## Crystals of space group Amm2 that contain silicon: density, mean nearest-neighbour distance and formation energy from calculations

The table below lists 15 crystals of space group Amm2 that contain silicon with their density, mean nearest-neighbour distance and formation energy. All of these values come from r2SCAN calculations run in VASP.

\begin{tabular}{lrrr}
\hline
crystal & density (g/cm³) & mean nearest-neighbour distance (Å) & formation energy (eV/atom) \\
\hline
ZrTa3Si8 & 7.8 & 2.5201 & -0.34 \\
ZrTa2NbSi8 & 7.0 & 2.5199 & -0.38 \\
Pd5PtSi3 & 10.5 & 2.4500 & -0.71 \\
V2Ru3MoSi3 & 7.9 & 2.4392 & -0.45 \\
Zr3Ta3Mo2Si4 & 9.3 & 2.6278 & -0.55 \\
Pd4Si3Sn2 & 7.0 & 2.4510 & -0.20 \\
V2Pd4Si3 & 8.1 & 2.4425 & -0.42 \\
CaLaAuSi3 & 5.8 & 2.6404 & -0.73 \\
Ni2Pd3PtSi3 & 9.8 & 2.3934 & -0.65 \\
Ti4Ta2WMoSi8 & 7.3 & 2.6124 & -0.33 \\
W4Si7Ge & 10.2 & 2.5930 & -0.24 \\
MgSiAs2O8 & 4.1 & 1.7150 & -1.84 \\
Si3Ge2SnC2 & 4.7 & 2.0744 & 0.41 \\
Ti2Ru3MoSi3 & 7.6 & 2.4758 & -0.71 \\
NbSi & 6.3 & 2.6311 & -0.34 \\
\hline
\end{tabular}

Of all the crystals here, Si3Ge2SnC2 has the highest formation energy, at 0.41 eV/atom, and MgSiAs2O8 has the lowest, at -1.84 eV/atom. The formation energy and the mean nearest-neighbour distance seem unrelated for these crystals, at least in any way the table makes clear. Keep in mind that a calculation of this kind cannot show whether each of these crystals can actually be made. Some of them exist only on paper.